Gap between filled and empty levels and distance to the site's neighbours across point defects in crystals that contain iodine

This entry collects the gap between filled and empty levels and distance to the site's neighbours of 15 point defects in crystals that contain iodine. All values come from r2SCAN+D3(BJ) calculations run in VASP 6.6.1.

| crystal | crystal structure | defect | gap between filled and empty levels (eV) | mean distance to neighbours (Å) |
|---|---|---|---|---|
| AgIO4 | I-42m | S-doped, cell of 24 atoms | 0.000 | 1.486 |
| NbI2O | C2 | 25% Ta | 1.014 | 1.941 |
| HfIN | R-3m | Zr-doped, cell of 24 atoms | 1.186 | 2.179 |
| SbI3Cl8 | P-1 | 11.1% Se | 0.451 | 2.456 |
| SbI3 | R-3 | Se-doped, cell of 32 atoms | 0.000 | 2.610 |
| MgI2 | CdI2 type | Br-doped, cell of 27 atoms | 4.230 | 2.720 |
| BiI | C2/m | Se-doped, cell of 24 atoms | 0.000 | 2.738 |
| Li4PbSe2I2 | P4/mmm | 25% Sb | 0.724 | 2.758 |
| BiSeI | Pnma | S-doped, cell of 24 atoms | 0.405 | 2.786 |
| CdHgI4 | P-4m2 | 25% Te | 0.000 | 2.812 |
| Bi2TeI | R-3m | 25% Cl | 0.000 | 2.830 |
| BiSI | Pnma | Cl-doped, cell of 24 atoms | 2.082 | 2.880 |
| SbSeI | Pnma | 8.33% Te | 0.259 | 2.961 |
| SbSI | Pnma | Te-doped, cell of 24 atoms | 0.333 | 2.996 |
| Ga2SnI6 | R3 | Bi-doped, cell of 36 atoms | 0.000 | 3.278 |

With a distance to the site's neighbours of 2.830 Å for Bi2TeI with 25% Cl and 2.880 Å for Cl-doped BiSI, the two are close in this respect, whereas the gap between filled and empty levels is 0.000 eV for Bi2TeI with 25% Cl and 2.082 eV for Cl-doped BiSI. No consistent pattern links the gap between filled and empty levels to the distance to the site's neighbours among these crystals.